**Sheets that contain selenium: interlayer binding energy and layer spacing**

For 11 sheets that contain selenium we have calculated the interlayer binding energy and layer spacing with PET-OMat-S+D3(BJ), using UPET 0.3.1, and the results are collected in the following table.

```
crystal,form,binding energy of the two layers (J/m²),layer spacing (Å)
Sc2CdSe4,"parallel, Se over Sc",0.3323,12.7847
BiAsTeSe2,"parallel, Te over Se",0.2163,10.4912
Bi2TeSe2,"parallel, Se over Te",0.3402,9.7856
BiSbSe3,"parallel, Se over Sb",0.3418,9.6813
Bi2Se2S,"parallel, Se over S",0.3296,9.4616
InSe,"parallel, Se over Se",0.1853,9.0646
GaSe,"parallel, Se over Se",0.1915,8.5795
HfSe2,"parallel, Se over Se",0.2467,6.7342
WTeSe,"parallel, Te over a hollow",0.5682,6.6489
GeSeS,"parallel, S over Se",0.2114,6.5396
WSeS,"parallel, Se over W",0.5342,6.3015
```

Of all the crystals in the table, Sc2CdSe4 has the largest layer spacing, 12.7847 Å, and WSeS the smallest, 6.3015 Å. One looks in vain here for a clear link between the layer spacing and the interlayer binding energy.